# Phosphorus-doped crystals and their distance to the site's neighbours and substitution energy

For 9 phosphorus-doped crystals I have computed the distance to the site's neighbours and substitution energy with PBE, using VASP. The results are collected in the table below.

| crystal | crystal structure | defect | mean distance to neighbours (Å) | substitution energy (eV) |
|---|---|---|---|---|
| TaSe2 | – | P-doped, sheet, cell of 36 atoms | 2.45 | 1.34 |
| Zn2SeS | P6_3mc | P-doped, cell of 32 atoms | 2.33 | 2.08 |
| Ti2CS | P6_3/mmc | P-doped, cell of 32 atoms | 2.35 | 0.72 |
| Cd2SnO4 | Imma | P-doped, cell of 28 atoms | 2.48 | 4.31 |
| InAs | zinc blende | P-doped, cell of 32 atoms | 2.61 | 0.05 |
| TaAs | I4_1md | P-doped, cell of 36 atoms | 2.57 | -0.75 |
| Hf2S | P6_3/mmc | P-doped, cell of 24 atoms | 2.62 | 0.45 |
| Al2O3 | R-3 | P-doped, cell of 40 atoms | 2.32 | 8.67 |
| MgZn2SeS2 | P3m1 | P-doped, +1.5% biaxial strain in the (0001) plane, cell of 24 atoms | 2.37 | 1.98 |

Looking down the table, I see that the crystals with a higher substitution energy mostly show a smaller distance to the site's neighbours. Consider P-doped Cd2SnO4 and P-doped Ti2CS. The substitution energy is 4.31 eV for P-doped Cd2SnO4 and 0.72 eV for P-doped Ti2CS, so P-doped Cd2SnO4 has the higher substitution energy. Its distance to the site's neighbours, however, is larger: 2.48 Å, as against 2.35 Å. Likewise, P-doped Hf2S has a higher substitution energy than P-doped TaAs, at 0.45 eV against -0.75 eV, while its distance to the site's neighbours of 2.62 Å is nonetheless larger than the value of 2.57 Å for P-doped TaAs. The distance to the site's neighbours ranges from 2.32 Å for P-doped Al2O3 to 2.62 Å for P-doped Hf2S. If I take only the 3 crystals that contain selenium, the mean distance to the site's neighbours comes to 2.38 Å. The remaining crystals give a mean of 2.49 Å.

Each defect is taken as neutral, and atoms are exchanged with the pure elements when computing its energy.